# Crystals that contain potassium compared by band gap and mean nearest-neighbour distance

This table gives calculated band gap and mean nearest-neighbour distance of 12 crystals that contain potassium. The calculations were done with r2SCAN in VASP. Unlike the other values, the mean atomic mass comes directly from the formula.

```
crystal,structure,band gap (eV),mean nearest-neighbour distance (Å),mean atomic mass (u)
KSn2BiO6,P4/mmm,2.407,2.1807,58
K3IO,Pm-3m,1.581,2.8700,52
K2PbBi3,R-3m,0.000,3.5279,152
KLi3,Fm-3m,0.000,3.5013,15
KCu4S3,P4/mmm,0.000,2.4412,49
KAs4ClO6,P6/mmm,3.922,2.0597,39
KN3,P4/mmm,4.051,1.6222,20
K2TiCl6,P2_1/c,2.522,2.5398,38
KIn2SbC,P4mm,0.000,2.5895,81
KInO2,R-3m,1.228,2.2677,46
K2TaNbO6,Pmm2,2.238,2.1138,45
K2PdBr4,P4/mmm,1.400,2.7287,72
```

For most crystals, the larger the mean nearest-neighbour distance, the smaller the band gap. Compare K3IO and KCu4S3. With 2.8700 Å, the mean nearest-neighbour distance of K3IO is larger than the 2.4412 Å of KCu4S3, yet its band gap, 1.581 eV, is larger than 0.000 eV. A further case is K2TiCl6 against KInO2. Although K2TiCl6 has the larger mean nearest-neighbour distance (2.5398 Å versus 2.2677 Å), its band gap is larger, at 2.522 eV compared with 1.228 eV for KInO2.